Values for maximum atomic spin moment and maximum gap near the Fermi level of 12 point defects in crystals that contain oxygen come from RPBE calculations run in VASP. The structures were relaxed with PBEsol beforehand.

```
crystal,crystal structure,defect,max. spin moment of an atom (μB),max. gap near the Fermi level (eV)
ZrTi3O8,C222,"Ti vacancy (site 2 of 2), cell of 35 atoms",0.82,2.1
Al3InO6,R3,"Al vacancy (site 2 of 3), cell of 39 atoms",0.31,3.8
Ba2HfTiO6,Pmm2,16.7% N,0.51,1.1
YTaSi2O8,I-4m2,"Ta-on-Si antisite (site 2 of 2), cell of 36 atoms",0.25,3.3
CaSiSnO5,C2/c,"Ga-doped, cell of 32 atoms",0.17,3.4
BaTiO3,Amm2,"Ti vacancy, −1.6% biaxial strain in the (001) plane, cell of 29 atoms",0.39,2.5
TaNbO5,Pmc2_1,"Ta vacancy, cell of 27 atoms",1.15,1.9
GeSnO4,Cmmm,"Ge vacancy, cell of 23 atoms",0.48,1.6
Na3SbO3,I-43m,"Na vacancy, cell of 27 atoms",0.07,2.7
SnSiO4,P2,8.33% N,0.50,1.6
WO3,P4/nmm,"O interstitial, cell of 33 atoms",1.47,0.2
Sc2O3,Ia-3,"Sc interstitial, cell of 41 atoms",0.25,3.4
```

The maximum atomic spin moment ranges from 0.07 μB for the Na vacancy in Na3SbO3 to 1.47 μB for the O interstitial in WO3. Crystals with a larger maximum gap near the Fermi level mostly have a smaller maximum atomic spin moment. One exception is the Al vacancy in Al3InO6. Its maximum gap near the Fermi level is larger than that of the Na vacancy in Na3SbO3 (3.8 eV vs 2.7 eV), but its maximum atomic spin moment is larger (0.31 μB vs 0.07 μB).